Using ABINIT, the density of states near the Fermi level, degree of spin polarisation near the Fermi level and maximum atomic spin moment of the 8 crystals of two elements collected in this table were computed with WC. Prior to computing the properties, each structure was relaxed with PBEsol.

```
crystal           DOS within 0.2 eV of the Fermi level (states/eV per atom)  degree of spin polarisation (%)  max. spin moment of an atom (μB)
CoSi (P4/mmm)                                                           0.5                              9.1                               0.4
MnCo (P4/mmm)                                                           1.1                             33.7                               0.9
FeB2 (P6/mmm)                                                           0.6                             48.6                               0.7
CrB2 (P6/mmm)                                                           0.9                             54.4                               1.0
CoPt (P4/mmm)                                                           1.1                             62.0                               1.9
CoAg (P4/mmm)                                                           1.1                             71.7                               1.8
CoPd (P4/mmm)                                                           1.2                             76.3                               1.9
MnCo (CsCl type)                                                        0.8                             82.4                               2.7
```

- Across the table, the maximum atomic spin moment ranges from 0.4 μB for CoSi to 2.7 μB for MnCo (CsCl type).
- Moving to entries with a higher degree of spin polarisation near the Fermi level, one usually finds that the maximum atomic spin moment is larger as well.
- This does not hold for FeB2 compared with MnCo (P4/mmm). With a higher degree of spin polarisation near the Fermi level, 48.6 % versus 33.7 %, FeB2 nonetheless has a smaller maximum atomic spin moment, 0.7 μB versus 0.9 μB.